The table lists the band gaps of 14 crystals that contain zinc, calculated with optB88-vdW in CP2K 2026.2. Before these calculations, the crystal structures were relaxed with r2SCAN. The mean atomic mass came from the formula, not from the calculations.

```
crystal       structure  band gap (eV)  mean atomic mass (u)
ZnS                 R3m           2.09                    49
Mg2ZnO3            P3m1           1.99                    27
Mg3ZnS4            C2/m           1.69                    33
MgZn2O3            P3m1           1.24                    34
ZnSe                R3m           1.22                    72
CdZnS2             P3m1           1.21                    60
Zn3CdTe4          P-43m           0.92                   102
Mg3ZnTeSe3         Imma           0.67                    63
ZnCdSe2            P3m1           0.58                    84
Mg3ZnSe4           Cmmm           0.37                    57
NbZn2       cubic Laves           0.00                    75
ZnCuAgPt           Pmm2           0.00                   108
ZrZn2       cubic Laves           0.00                    74
ZnCu2PbSe4        I-42m           0.00                    89
```

On the whole, the mean atomic mass fell as the band gap rose, though not in every case. A counterexample was Zn3CdTe4 compared with ZrZn2. Its band gap of 0.92 eV exceeded the 0.00 eV of ZrZn2, but its mean atomic mass of 102 u was higher than the 74 u of ZrZn2. Another pair that did not follow the tendency was ZnSe and Mg3ZnSe4. ZnSe had the larger band gap (1.22 eV versus 0.37 eV), but its mean atomic mass was higher, at 72 u against 57 u. The mean band gap was 1.66 eV for the 3 crystals that contain sulfur, against 0.64 eV for the rest. MgZn2O3 (1.24 eV) and ZnSe (1.22 eV) were close in band gap but far apart in mean atomic mass, at 34 u and 72 u.